This table reports calculated density and longitudinal speed of sound for 12 crystals that contain nitrogen. The calculations used PET-MAD-S 1.6 in UPET.

```
crystal      structure  density (g/cm³)  longitudinal speed of sound (km/s)
BN         zinc blende             3.52                              15.590
Al4PN3            P3m1             3.03                               9.264
GaAlN2          Pmn2_1             4.75                               8.613
ScAl2InN4           Pm             4.43                               7.842
Zr5CN4            R-3m             7.05                               7.566
Nb2VCN2         I4/mmm             7.32                               7.373
ZrHfTi2N4           Cm             8.09                               7.152
Y6ScInN8          C2/m             5.96                               7.119
YN         zinc blende             4.68                               5.908
ZrHfGeN            R3m             9.50                               5.441
HfTa2N3          P-3m1            14.67                               5.135
In6AsN5             Cm             6.67                               5.096
```

Among the entries, the highest density belongs to HfTa2N3, at 14.67 g/cm³, and the lowest to Al4PN3, at 3.03 g/cm³. For the majority of entries, a higher density is accompanied by a lower longitudinal speed of sound. Zr5CN4 and YN run counter to this trend. The density is 7.05 g/cm³ for Zr5CN4 and 4.68 g/cm³ for YN, whereas the longitudinal speed of sound is 7.566 km/s and 5.908 km/s, so that the longitudinal speed of sound of Zr5CN4 is higher despite its higher density. Averaged over the 3 crystals that contain hafnium, the density is 10.75 g/cm³. For the remaining crystals, the mean is 5.27 g/cm³.